# Indium-doped crystals, maximum gap near the Fermi level and substitution energy from calculation

Table contents: maximum gap near the Fermi level and substitution energy of 17 indium-doped crystals, from PBEsol calculations performed with VASP.

\begin{tabular}{lrrrr}
\hline
crystal & crystal structure & defect & max. gap near the Fermi level (eV) & substitution energy (eV) \\
\hline
Ba2ZrHfO6 & P4/mmm & In-doped, cell of 40 atoms & 3.259 & 8.068 \\
Y2Si2O7 & P2\_1/m & In-doped, cell of 44 atoms & 4.046 & 7.704 \\
SiGe3O8 & C2 & In-doped, cell of 48 atoms & 3.386 & 7.291 \\
Ba2HfTiO6 & Fm-3m & In-doped, cell of 40 atoms & 2.336 & 6.924 \\
Sr2HfSnO6 & I4/m & In-doped, cell of 40 atoms & 3.956 & 2.708 \\
SnO2 & – & In-doped, sheet, cell of 36 atoms & 2.714 & 2.404 \\
SiGeSn2O8 & Imm2 & In-doped, cell of 48 atoms & 1.704 & 2.259 \\
Ba2TiSnO6 & Fm-3m & In-doped, cell of 40 atoms & 2.977 & 2.113 \\
MgGa2O4 & Imma & In-doped, cell of 28 atoms & 2.462 & 1.265 \\
ScAlGa2O6 & R3 & In-doped, cell of 40 atoms & 3.839 & 1.226 \\
SnSeO4 & Pnma & In-doped, cell of 24 atoms & 0.849 & 1.040 \\
MgCd3Te4 & R3m & In-doped, cell of 32 atoms & 0.711 & 0.901 \\
Si4SnC5 & P3m1 & In-doped, cell of 40 atoms & 0.733 & 0.702 \\
Ge3SnSe8 & P-4 & In-doped, cell of 24 atoms & 1.152 & 0.348 \\
GaAlAs2 & P-4m2 & In-doped, cell of 32 atoms & 0.962 & 0.298 \\
RbCdF3 & cubic perovskite & In-doped, cell of 35 atoms & 2.810 & 0.092 \\
NaTlO2 & R-3m & In-doped, cell of 28 atoms & 0.748 & -2.239 \\
\hline
\end{tabular}

In-doped Y2Si2O7 has the largest maximum gap near the Fermi level in the table (4.046 eV), and In-doped MgCd3Te4 has the smallest maximum gap near the Fermi level (0.711 eV). In most cases the maximum gap near the Fermi level is larger where the substitution energy is higher. Compared with In-doped ScAlGa2O6, In-doped Ba2HfTiO6 has a higher substitution energy (6.924 eV against 1.226 eV), while its maximum gap near the Fermi level is smaller (2.336 eV against 3.839 eV). Averaged over the 12 crystals that contain oxygen, the maximum gap near the Fermi level is 2.690 eV. The other crystals average 1.274 eV. All defects are neutral, and their energies refer to exchange of atoms with the pure elements.